Using SevenNet, the minimum optical phonon frequency, longitudinal speed of sound and volume per atom of 10 crystals of space group P-3m1 that contain copper were calculated with SevenNet-l3i5. The results are tabulated below.

```
crystal     min. optical phonon at Γ (cm⁻¹)  longitudinal speed of sound (km/s)  volume per atom (Å³)
AlGaCu2O4                              61.0                               6.707                10.771
Al3NiCu                                74.4                               6.440                14.355
AlGa3Cu4O8                             31.8                               6.378                11.052
ScGaCu2O4                              53.1                               6.322                12.182
ScGa3Cu4O8                             30.7                               6.239                11.769
AlInCu2O4                              54.4                               6.096                12.150
Al3CuRh                                61.4                               5.842                15.452
CdCu2SnO4                              27.3                               4.620                15.176
Cu5AuSn6                               36.4                               3.408                19.999
CuAu5Sn6                               21.7                               2.900                23.099
```

The longitudinal speed of sound is highest for AlGaCu2O4 and lowest for CuAu5Sn6, with values of 6.707 km/s and 2.900 km/s respectively. In general, the longitudinal speed of sound is lower where the volume per atom is larger. Not all crystals follow this pattern. For Al3NiCu, the volume per atom is 14.355 Å³ and thus larger than the 11.769 Å³ of ScGa3Cu4O8, while the longitudinal speed of sound of Al3NiCu (6.440 km/s) is higher than that of ScGa3Cu4O8 (6.239 km/s). A mean longitudinal speed of sound of 3.643 km/s is found for the 3 crystals that contain tin. For the others, the mean is 6.289 km/s.